## Calculated surface energy and mean nearest-neighbour distance of films that contain iron

Calculated with PET-OMat-S in UPET, the surface energy and mean nearest-neighbour distance of 12 films that contain iron are collected in the table below.

| crystal | crystal structure | film | surface energy (J/m²) | mean nearest-neighbour distance (Å) |
|---|---|---|---|---|
| NaFeO2(11-20) | R-3m | 4.6 Å | 1.23 | 2.04 |
| FeN(110) | zinc blende | 7.5 Å | 1.36 | 1.78 |
| FePd3(111) | Cu3Au type | 4.4 Å | 1.42 | 2.59 |
| HfFe2MoSb2(11-20) | R3m | 8.4 Å | 1.57 | 2.44 |
| FeSi(001) | P2_13 | 4.5 Å | 1.92 | 2.27 |
| FeNi3(100) | Pmmn | 8.1 Å | 2.06 | 2.46 |
| Fe3CoNiPd(010) | Amm2 | 5.3 Å | 2.14 | 2.45 |
| GaFe3(311) | Cu3Au type | 5.4 Å | 2.15 | 2.47 |
| V2FePd(110) | P4/mmm | 7.6 Å | 2.27 | 2.44 |
| V2AlFe3(110) | P4/mmm | 8.0 Å | 2.40 | 2.38 |
| MnFe3(010) | Cmmm | 3.9 Å | 2.49 | 2.39 |
| FeCo8(100) | I4/mmm | 14.8 Å | 2.55 | 2.43 |

No clear link between the mean nearest-neighbour distance and the surface energy appears among these crystals. With a mean nearest-neighbour distance of 2.44 Å for HfFe2MoSb2(11-20) and 2.45 Å for Fe3CoNiPd(010), the two are almost alike in this respect, while their surface energies of 1.57 J/m² and 2.14 J/m² differ clearly. At 2.59 Å, the mean nearest-neighbour distance of FePd3(111) is the largest in the set. That of FeN(110), 1.78 Å, is the smallest.